## Summary of shear modulus and maximum zone-centre phonon frequency without LO shift for crystals that contain yttrium

Below are 17 crystals that contain yttrium. Their shear modulus and maximum zone-centre phonon frequency without LO shift were calculated using PET-OMAD-S as implemented in UPET 0.3.1.

```
crystal    structure  shear modulus (GPa)  max. phonon at Γ, no LO shift (cm⁻¹)
Rb3Y2P3         R-3m                    6                                 384.9
La2Y2Si3       P-6m2                   11                                 307.7
LuYTl6        P4/mmm                   16                                 118.3
Y2Se3           R-3c                   21                                 198.7
YCd        CsCl type                   24                                 127.2
YAu        CsCl type                   34                                 106.4
YTaGa3Ag3      P-4m2                   41                                 202.5
LiYZnP2         Pmmm                   44                                 456.6
LuYAl6        P4/mmm                   57                                 287.4
YNbSi2        Pmc2_1                   76                                 396.8
Y2Sc2GaN5       C2/m                  101                                 638.5
YSc2Ga3N6       C2/m                  113                                 628.9
YAl2InN4        P2/m                  122                                 650.1
YAl4N5          Immm                  125                                 785.1
Y2Sc3N5         C2/m                  137                                 609.9
YSc4N5          C2/m                  149                                 622.6
YTaC2           R-3m                  163                                 665.7
```

YAl4N5 has the highest maximum zone-centre phonon frequency without LO shift in the table (785.1 cm⁻¹), and YAu the lowest maximum zone-centre phonon frequency without LO shift (106.4 cm⁻¹). In most cases a crystal with a higher maximum zone-centre phonon frequency without LO shift also has a higher shear modulus. Not every pair fits. Rb3Y2P3 has a maximum zone-centre phonon frequency without LO shift of 384.9 cm⁻¹ and YAu one of 106.4 cm⁻¹, yet the shear modulus of Rb3Y2P3 (6 GPa) is lower than that of YAu (34 GPa). Averaged over the 6 crystals that contain nitrogen, the maximum zone-centre phonon frequency without LO shift is 655.9 cm⁻¹. For the others it is 295.7 cm⁻¹.